The maximum atomic spin moment and density of 8 crystals of two elements were determined by PBEsol calculations in Quantum ESPRESSO and are presented below.

```
crystal  structure  max. spin moment of an atom (μB)  density (g/cm³)
Mn5Mo3      P4/mmm                             1.868              9.3
CoBr3    ReO3 type                             1.722              4.3
MnF2        rutile                             4.109              4.0
Rh3O4        Fd-3m                             1.196              7.7
FeCu          R-3m                             2.455              8.8
Ni3Pd        Fm-3m                             0.691             10.1
Fe3Sn     P6_3/mmc                             2.271              9.0
VO2         I4/mmm                             0.709              2.0
```

Within this table, no clear relation between the maximum atomic spin moment and the density is apparent. The largest maximum atomic spin moment in the table, 4.109 μB, belongs to MnF2, and the smallest, 0.691 μB, to Ni3Pd.